Computed maximum atomic spin moments for crystals that contain cobalt

We calculate the maximum atomic spin moments of 8 crystals that contain cobalt with PBEsol, using CP2K 2026.2, and collect the values in the table below. The crystal structures come from a prior relaxation with PBE. The calculations do not produce the mean atomic mass. It comes directly from the chemical formula.

| crystal | structure | mean atomic mass (u) | max. spin moment of an atom (μB) |
|---|---|---|---|
| CdCoO3 | R-3 | 44 | 0.8 |
| FeCoSiGe | P2_1 | 54 | 0.9 |
| Al3CoNiPt | C2/m | 66 | 0.4 |
| Nb3Co8Mo | P-4m2 | 71 | 0.0 |
| Co9Rh2Ir | P-62m | 77 | 1.8 |
| MnCoSb4 | P2/m | 100 | 2.9 |
| MnCoBiSb3 | Pm | 115 | 3.0 |
| MnCoBi2Sb2 | Pm | 129 | 3.3 |

Where the maximum atomic spin moment is larger, the mean atomic mass is mostly higher too. CdCoO3 departs from this tendency: its maximum atomic spin moment is larger than that of Nb3Co8Mo (0.8 μB against 0.0 μB), yet its mean atomic mass is lower (44 u against 71 u). The largest maximum atomic spin moment belongs to MnCoBi2Sb2 (3.3 μB), the smallest to Nb3Co8Mo (0.0 μB).